**Distance to the site's neighbours, change in volume per atom and density of states near the Fermi level of point defects in crystals that contain nitrogen, calculated values**

For 8 point defects in crystals that contain nitrogen, the distance to the site's neighbours, change in volume per atom and density of states near the Fermi level given below were calculated at the r2SCAN level using the unnamed plane-wave code.

```
crystal    crystal structure                                           defect  mean distance to neighbours (Å)  change in volume (%)  DOS within 0.4 eV of the Fermi level (states/eV per atom)
ZrN                     Immm  12.5% Hf, +3% biaxial strain in the (110) plane                            2.279                -0.146                                                       0.31
TaWN2                   Pmm2                                          4.17% C                            2.192                 0.082                                                       0.35
Nb4N3                 I4/mmm                        C-doped, cell of 35 atoms                            2.168                 0.404                                                       0.39
MoN                 P6_3/mmc                       Zr-doped, cell of 72 atoms                            2.255                 0.548                                                       0.38
TiN                rock salt                                         6.25% Pd                            2.244                 1.541                                                       0.47
TaNb3N4                 Imm2                                         6.67% Bi                            2.424                 2.271                                                       0.18
Zr2HfTiN4               P2/m                                          6.25% S                            2.438                 3.253                                                       0.37
Ti2AlN              P6_3/mmc                                         6.25% Pb                            2.691                 3.494                                                       0.42
```

The largest distance to the site's neighbours in the table belongs to Ti2AlN with 6.25% Pb (2.691 Å). The smallest belongs to C-doped Nb4N3 (2.168 Å). Change in volume per atom and distance to the site's neighbours broadly go together in this set, with a larger change in volume per atom usually matched by a larger distance to the site's neighbours. The tendency does not hold for C-doped Nb4N3 compared with ZrN with 12.5% Hf. Although the change in volume per atom of C-doped Nb4N3 is larger, 0.404 % as opposed to -0.146 %, its distance to the site's neighbours of 2.168 Å is smaller than the 2.279 Å of ZrN with 12.5% Hf. For the 3 crystals that contain titanium, the distance to the site's neighbours averages 2.458 Å. The remaining crystals average 2.264 Å.